The table that follows gathers 10 crystals of three elements together with their net spin moment per atom and density of states near the Fermi level. The values are not measured but calculated, with MS2 as implemented in GPAW. The geometries come from an earlier relaxation with PBE+D3(BJ). Unlike the other columns, the mean atomic mass requires no calculation of the kind described here, since it is fixed by the formula.

| crystal | net moment per atom (μB) | mean atomic mass (u) | DOS within 0.2 eV of the Fermi level (states/eV per atom) |
|---|---|---|---|
| ReTeSe (P-6m2) | 0.07 | 131 | 0.87 |
| MoSbF (P-6m2) | 0.08 | 79 | 0.69 |
| MoPF (P-6m2) | 0.00 | 49 | 0.65 |
| MoAsF (P-6m2) | 0.00 | 63 | 0.61 |
| ReWSe4 (P-6m2) | 0.02 | 114 | 0.57 |
| VAsCl (P3m1) | 0.30 | 54 | 0.48 |
| NbVS4 (P-6m2) | 0.18 | 45 | 0.45 |
| TaVTe4 (P2/m) | 0.27 | 124 | 0.43 |
| VAsBr (P3m1) | 0.34 | 69 | 0.36 |
| VWS4 (P-6m2) | 0.15 | 61 | 0.15 |

Of the crystals in the table, ReTeSe has the highest density of states near the Fermi level, 0.87 states/eV per atom, and VWS4 the lowest, 0.15 states/eV per atom. A larger net spin moment per atom goes, in most cases, with a lower density of states near the Fermi level. A counterexample: VAsCl (net spin moment per atom 0.30 μB, density of states near the Fermi level 0.48 states/eV per atom) and VWS4 (net spin moment per atom 0.15 μB, density of states near the Fermi level 0.15 states/eV per atom). The net spin moment per atom of VAsCl is larger, yet its density of states near the Fermi level is higher. A further exception concerns ReTeSe and MoAsF: ReTeSe has the larger net spin moment per atom (0.07 μB against 0.00 μB), yet its density of states near the Fermi level of 0.87 states/eV per atom is higher than the 0.61 states/eV per atom of MoAsF.